Computed change in volume per atom and distance to the site's neighbours of point defects in crystals that contain arsenic

PET-OMat-S calculations in UPET gave the change in volume per atom and distance to the site's neighbours listed here for 15 point defects in crystals that contain arsenic.

```
crystal	crystal structure	defect	change in volume (%)	mean distance to neighbours (Å)
BaSrPt2As2	P-3m1	Lu-doped, cell of 24 atoms	-3.59	3.33
Al2Ga2As3P	P-4m2	C-doped, cell of 32 atoms	-3.48	2.03
Al2AsP	P3m1	N-doped, cell of 48 atoms	-2.54	2.06
AlGaSbAs	Pmm2	25% Se	-1.36	2.64
FeNiAs4	R-3m	P-doped, cell of 24 atoms	-0.88	2.43
LiFeAs	P4/nmm	25% Zn	-0.37	2.72
LaAs	rock salt	6.25% Ca	-0.34	3.11
In3AsP2	P3m1	Cd-doped, cell of 24 atoms	-0.22	2.62
AlIn3As4	P-43m	Cd-doped, cell of 32 atoms	-0.13	2.66
Ga5As4P	Cm	Ge-doped, cell of 50 atoms	0.07	2.43
AlGa3AsN3	P3m1	5.56% C	0.17	1.99
BaNi2As2O8	R-3	Ir-doped, cell of 52 atoms	0.62	1.86
CaGa2As2	R-3m	Cd-doped, cell of 35 atoms	0.96	2.67
Ga2AsN	P3m1	Se-doped, cell of 32 atoms	1.00	2.49
BAs	zinc blende	In-doped, cell of 54 atoms	3.46	2.42
```

Sorting by distance to the site's neighbours gave no clear order in change in volume per atom. A similar distance to the site's neighbours (2.43 Å for Ge-doped Ga5As4P, 2.42 Å for In-doped BAs) did not mean a similar change in volume per atom, which came out as 0.07 % and 3.46 %. In change in volume per atom, the table spanned −3.59 % (Lu-doped BaSrPt2As2) to 3.46 % (In-doped BAs).